The table below lists the Poisson's ratio, formation energy, bulk modulus and shear modulus of 10 crystals that contain hafnium, all calculated with PET-OMat-S in UPET 0.3.1.

```
crystal     structure  Poisson's ratio  formation energy (eV/atom)  bulk modulus (GPa)  shear modulus (GPa)
Zr5Hf2CN6          Cm            0.254                     -1.7165                 236               139.23
Zr3HfN4          R-3m            0.269                     -1.8195                 240               130.99
HfV2C3           Immm            0.256                     -0.5436                 265               154.02
HfAu3            R-3m            0.409                     -0.3698                 141                27.11
ZrHf4N5          R-3m            0.270                     -1.8127                 249               135.06
HfCo6SiGe5       P6mm            0.267                     -0.3339                 177                97.52
ScHfCo2         Pm-3m            0.293                     -0.4088                 125                60.02
HfMoC            P3m1            0.317                     -0.4614                 198                82.86
HfCo2Si        P4/mmm            0.340                     -0.4528                 182                65.50
HfTa5C6         P-3m1            0.244                     -0.7173                 298               184.10
```

The formation energy ranges from -1.8195 eV/atom for Zr3HfN4 up to -0.3339 eV/atom for HfCo6SiGe5. Broadly speaking, where the bulk modulus is higher, the formation energy is lower. Compare HfTa5C6 with Zr3HfN4. Although HfTa5C6 has the higher bulk modulus of the two (298 GPa and 240 GPa), its formation energy of -0.7173 eV/atom is higher than the -1.8195 eV/atom of Zr3HfN4.